**Crystals of space group C2/m that contain platinum: calculated net spin moment per atom, degree of spin polarisation near the Fermi level and density of states near the Fermi level**

The table that follows reports the net spin moment per atom, degree of spin polarisation near the Fermi level and density of states near the Fermi level of 7 crystals of space group C2/m that contain platinum, each calculated with PBEsol in Quantum ESPRESSO 7.5.

```
crystal   net moment per atom (μB)  degree of spin polarisation (%)  DOS within 0.2 eV of the Fermi level (states/eV per atom)
Fe4Ni3Pt                       1.6                             44.1                                                       0.60
CoPt                           1.1                             65.4                                                       1.04
Co2NiPt                        1.1                             67.3                                                       1.04
Co2PdPt                        1.1                             69.5                                                       1.04
Co2NiPt3                       0.9                             64.8                                                       1.07
Ni5Pt                          0.6                             76.4                                                       1.60
Ni6Pt                          0.6                             77.1                                                       1.61
```

The net spin moment per atom and the density of states near the Fermi level largely run against each other, so a larger net spin moment per atom mostly comes with a lower density of states near the Fermi level. Among these crystals, Ni6Pt has the highest density of states near the Fermi level at 1.61 states/eV per atom, while Fe4Ni3Pt has the lowest at 0.60 states/eV per atom.